# Computed density of states near the Fermi level, lattice parameter a and formation energy of crystals of space group P4/mmm

The following 10 crystals of space group P4/mmm were calculated with r2SCAN+D3(BJ) in VASP 6.6.1. The table gives their density of states near the Fermi level, lattice parameter a and formation energy. The mean atomic mass is computed from the formula and is not an output of the calculations.

```
crystal	DOS within 0.2 eV of the Fermi level (states/eV per atom)	a (Å)	mean atomic mass (u)	formation energy (eV/atom)
PbP	0.50	2.9261	119.1	0.5890
ScAuO2	0.48	4.0245	68.5	-1.5433
GaInTe2	0.42	4.2610	109.9	-0.2990
GaInSe2	0.36	4.0022	85.6	-0.4731
InAuO2	0.36	4.1214	85.9	-0.3786
GaInS2	0.33	3.8360	62.2	-0.5382
HgPbF6	0.13	4.3179	65.2	-1.7827
Li2MgCuF6	0.11	3.8900	21.6	-2.7447
HgSnF6	0.11	4.2196	54.2	-2.0804
HgGeF6	0.10	4.0972	48.4	-1.9287
```

Of the crystals in the table, PbP has the highest density of states near the Fermi level, at 0.50 states/eV per atom, and HgGeF6 has the lowest density of states near the Fermi level, at 0.10 states/eV per atom. Ranked by density of states near the Fermi level, the crystals largely follow the same ranking in mean atomic mass, but the match is not exact.

ScAuO2 is an exception to this: its density of states near the Fermi level is higher than that of InAuO2 (0.48 states/eV per atom against 0.36 states/eV per atom), yet its mean atomic mass is lower (68.5 u against 85.9 u). Crystals that contain fluorine, 4 in total, average 0.11 states/eV per atom in density of states near the Fermi level, compared with 0.41 states/eV per atom for the remaining ones. For HgGeF6 0.10 states/eV per atom, HgSnF6 0.11 states/eV per atom, HgPbF6 0.13 states/eV per atom, where only one element changes down a group, each step gives a larger value of density of states near the Fermi level.